Maximum gap near the Fermi level and maximum atomic spin moment of point defects in crystals that contain cadmium

This table holds the maximum gap near the Fermi level and maximum atomic spin moment of 6 point defects in crystals that contain cadmium. The numbers come from r2SCANh calculations run in VASP. We did not relax the structures with the same method. The relaxation was done before, with PBE.

```
crystal    crystal structure                                                                defect  max. gap near the Fermi level (eV)  max. spin moment of an atom (μB)
CdAl2O4               spinel                                          Al vacancy, cell of 27 atoms                               2.360                               0.4
GaInCdSe4                I-4                                            Sn-doped, cell of 35 atoms                               1.166                               0.1
MgCdTe2                 P3m1                                                              11.1% In                               1.321                               0.2
ZnCdSnO4              Pmc2_1                                                               6.25% N                               0.886                               0.6
CdS                 wurtzite  P-doped, +0.75% biaxial strain in the (0001) plane, cell of 36 atoms                               1.295                               0.2
MnCd2S3                 P3m1                                             P-doped, cell of 24 atoms                               1.320                               4.5
```

Plot maximum gap near the Fermi level against maximum atomic spin moment for these crystals. The points show no clear pattern. Of all crystals in the table, the Al vacancy in CdAl2O4 has the largest maximum gap near the Fermi level (2.360 eV). ZnCdSnO4 with 6.25% N has the smallest maximum gap near the Fermi level (0.886 eV).